**Computed volume per atom and density for crystals of space group Amm2**

The volume per atom and density shown here for 7 crystals of space group Amm2 were not measured but calculated, with WC as implemented in GPAW 26.7.0. The column for the mean atomic mass was determined by the formula of each compound, not by the calculations.

```
crystal   volume per atom (Å³)  density (g/cm³)  mean atomic mass (u)
Al4SbP3                  22.44             2.98                  40.3
Si7Sn                    21.65             3.02                  39.4
Ga4SbP3                  22.45             4.56                  61.7
In4SbP3                  27.48             5.09                  84.2
HfSi3C4                  11.74             5.50                  38.8
BaTiSe3                  25.25             5.55                  84.4
WMoSi3Ge                 13.81             8.75                  72.8
```

The volume per atom and the mean atomic mass tended to rise together: where the volume per atom was larger, the mean atomic mass was usually higher as well. A comparison of Al4SbP3 and WMoSi3Ge gave a contrary result: Al4SbP3 had a larger volume per atom (22.44 Å³, against 13.81 Å³ for WMoSi3Ge), but its mean atomic mass was lower (40.3 u, against 72.8 u). A mean volume per atom of 15.73 Å³ was found for the 3 crystals that contain silicon, and one of 24.41 Å³ for the rest.